### Crystals of three elements: Fermi velocities

The table lists Fermi velocities for 10 crystals of three elements, calculated with r2SCAN in VASP. Relaxation of the structures had been done earlier, with PBEsol. The mean atomic mass follows directly from each formula and is not an output of the calculations.

| crystal | mean atomic mass (u) | mean Fermi velocity (×10⁵ m/s) |
|---|---|---|
| TiCrN2 (P4/mmm) | 32 | 6.24 |
| Cu2AgPt (Pmm2) | 108 | 7.33 |
| VNiPt (Imm2) | 102 | 3.82 |
| Ni2BiBr (P-4m2) | 102 | 1.55 |
| B2PN (R-3m) | 17 | 10.78 |
| Co2NiCu (P-6m2) | 60 | 3.45 |
| Zn2PdPt (Pmmm) | 108 | 11.80 |
| FeCoCu (P3m1) | 59 | 2.71 |
| NiCuRu (P3m1) | 74 | 3.29 |
| Cu2AgSn (P-6m2) | 88 | 9.12 |

Here the mean atomic mass gives no clear indication of the Fermi velocity. The 4 crystals that contain nickel have a mean Fermi velocity of 3.03 ×10⁵ m/s, the others one of 8.00 ×10⁵ m/s. Zn2PdPt has the highest Fermi velocity in the table (11.80 ×10⁵ m/s), and Ni2BiBr has the lowest Fermi velocity (1.55 ×10⁵ m/s).